In the table, 6 crystals of space group P4/mcc appear with their elastic constant C13, Debye temperature and lattice parameter c. Each value was calculated with MACE-MPA-0 in MACE 0.3.16.

\begin{tabular}{lrrr}
\hline
crystal & C13 (GPa) & elastic Debye temperature (K) & c (Å) \\
\hline
CoW4P & 201 & 353.15 & 4.8623 \\
Nb4WSi & 156 & 311.21 & 5.2259 \\
NbTe4 & 19 & 208.50 & 6.6345 \\
TaTe4 & 14 & 189.29 & 6.6720 \\
Nb4VSi & 141 & 324.88 & 5.1968 \\
Mn4CoP & 107 & 423.31 & 4.5963 \\
\hline
\end{tabular}

Ranked by lattice parameter c, the crystals stood in exactly the reverse order of their ranking by Debye temperature. Reading down the column, we found the highest Debye temperature for Mn4CoP (423.31 K) and the lowest Debye temperature for TaTe4 (189.29 K).